### Table of arsenic-doped crystals with computed substitution energy and distance to the site's neighbours

We computed substitution energy and distance to the site's neighbours with MACE-MPA-0 in MACE for 7 arsenic-doped crystals, and the table gives the results.

```
crystal     crystal structure                             defect  substitution energy (eV)  mean distance to neighbours (Å)
Bi3SbSe3               P2_1/m         As-doped, cell of 28 atoms                       0.6                           2.9096
HfSO                    P2_13         As-doped, cell of 24 atoms                       2.8                           2.9761
P                           –  As-doped, sheet, cell of 32 atoms                       0.1                           2.3840
Zr10Sn7                 P-31m         As-doped, cell of 34 atoms                      -2.3                           2.6988
ZrHf2TiSi4                 Pm         As-doped, cell of 32 atoms                       0.3                           2.7065
Cd3SeS2                 P-3m1         As-doped, cell of 24 atoms                       1.3                           2.7954
CoMoGe                  P-62m         As-doped, cell of 27 atoms                      -0.2                           2.5047
```

For the substitution energy, the extremes are As-doped HfSO (2.8 eV) and As-doped Zr10Sn7 (-2.3 eV). As a rule, crystals with a higher substitution energy here also have a larger distance to the site's neighbours, though not every pair follows it. The tendency does not hold for As-doped P compared with As-doped Zr10Sn7. Although the substitution energy of As-doped P is higher, at 0.1 eV against -2.3 eV, its distance to the site's neighbours of 2.3840 Å is smaller than the 2.6988 Å of As-doped Zr10Sn7.

Defect energies here are for neutral defects, with atoms taken from or given to the pure elements.